VASP calculations with LDA provided the minimum direct gaps of the 16 crystals of space group P3m1 in the table. The crystal structures were relaxed beforehand with PBE+D3(BJ), a different method from the one used for these values. The mean atomic mass is determined by the formula and requires no calculation.

```
crystal,mean atomic mass (u),minimum direct gap (eV)
ScGaS3,42.17,1.070
SiSeS,46.37,1.346
Al8Te3Se3S2,56.23,1.074
ZrSnS4,56.36,1.383
Ga4Se3S,68.48,0.695
Mo2TeS3,69.28,1.024
PtSn2SeS5,74.64,1.154
Mo2Se3S,76.81,1.229
Mo2TeSeS2,77.10,0.580
AlGaTe2,87.98,0.819
Hf2SeS3,88.69,1.228
W3MoSe4S4,90.97,1.030
WMoSe3S,91.46,1.064
HfSeS,96.51,1.434
MoTeSe,100.84,0.754
W4Se7S,110.02,1.132
```

The largest and smallest values of the minimum direct gap are those of HfSeS (1.434 eV) and Mo2TeSeS2 (0.580 eV). No clear relation between the mean atomic mass and the minimum direct gap is apparent in the table.